### Crystals that contain oxygen: calculated minimum direct gaps

The table lists the minimum direct gaps of 8 crystals that contain oxygen, calculated with G0W0@PBE in ABINIT. The crystal structures were relaxed beforehand with PBE. Unlike the other columns, the mean atomic mass is fixed by the formula and was not calculated.

| crystal | mean atomic mass (u) | minimum direct gap (eV) |
|---|---|---|
| ZrSiO4 (F-43m) | 31 | 6.86 |
| KLiH2O2 (Pm) | 13 | 5.80 |
| BaZrO3 (cubic perovskite) | 55 | 4.77 |
| Y2O3 (P6/mmm) | 45 | 3.76 |
| ScNbO4 (P-4m2) | 34 | 3.10 |
| ScInO3 (P3m1) | 42 | 3.09 |
| LaNbO4 (P-4m2) | 49 | 2.93 |
| WO3 (ReO3 type) | 58 | 2.16 |

Crystals with a larger minimum direct gap generally have a lower mean atomic mass, though not without exception. The tendency does not hold for BaZrO3 and ScInO3. Although BaZrO3 has a larger minimum direct gap (4.77 eV, against 3.09 eV for ScInO3), its mean atomic mass of 55 u is higher than the 42 u of ScInO3. ZrSiO4 has the largest minimum direct gap in the table, at 6.86 eV, while WO3 has the smallest, at 2.16 eV.